**Calculated outward shift of the neighbours, maximum shift of a host atom and defect formation energy of scandium vacancies**

The table lists the outward shift of the neighbours, maximum shift of a host atom and defect formation energy of 12 scandium vacancies, calculated with PBEsol in the unnamed code.

```
crystal    crystal structure                                                                                defect  mean outward shift of neighbours (Å)  max. shift of a host atom (Å)  defect formation energy (eV)
Sc7Cl10                 C2/m                                            Sc vacancy (site 3 of 4), cell of 50 atoms                                  −0.2                            0.7                          −2.8
Sc6GaTe2               P-62m                                           Sc vacancy (12-fold site), cell of 26 atoms                                  −0.1                            1.0                           1.5
ScAs               rock salt                                                          Sc vacancy, cell of 31 atoms                                   0.0                            0.0                           2.6
Sc5As4Se                I4/m                                  Sc vacancy (next to 4 As and 2 Se), cell of 29 atoms                                   0.0                            0.0                           3.9
Sc3AlN4                 R-3m                                            Sc vacancy (site 1 of 2), cell of 31 atoms                                   0.1                            0.1                           9.9
Sc8N5                   R-3m                                            Sc vacancy (site 1 of 4), cell of 51 atoms                                   0.1                            0.1                           3.8
ScN                rock salt                                                          Sc vacancy, cell of 53 atoms                                   0.1                            0.1                           9.7
Sc8ZrN6                  R-3                                            Sc vacancy (6-fold site), cell of 29 atoms                                   0.2                            0.2                           4.7
Sc3InN4                 Cmmm                                            Sc vacancy (site 1 of 2), cell of 31 atoms                                   0.2                            0.2                           9.3
SrSc2O4                 Cmcm                                                          Sc vacancy, cell of 41 atoms                                   0.2                            0.3                          12.9
Sc2AlGaO6                 R3                                            Sc vacancy (site 2 of 2), cell of 39 atoms                                   0.2                            0.2                          12.8
YSc2InN4               I-4m2  Sc vacancy (site 1 of 2), −0.75% biaxial strain in the (001) plane, cell of 39 atoms                                   0.2                            0.2                           8.8
```

Crystals with a larger outward shift of the neighbours tend to have a higher defect formation energy. Compared with the Sc vacancy in Sc3AlN4, the Sc vacancy in Sc8ZrN6 goes against the tendency. Its outward shift of the neighbours is larger (0.2 Å against 0.1 Å), but its defect formation energy is lower (4.7 eV against 9.9 eV). The Sc vacancy in YSc2InN4 and the Sc vacancy in ScN also depart from the tendency. Although the Sc vacancy in YSc2InN4 has the larger outward shift of the neighbours of the two (0.2 Å against 0.1 Å), its defect formation energy of 8.8 eV is lower than the 9.7 eV found for the Sc vacancy in ScN. The values of defect formation energy span from 12.9 eV for the Sc vacancy in SrSc2O4 down to −2.8 eV for the Sc vacancy in Sc7Cl10.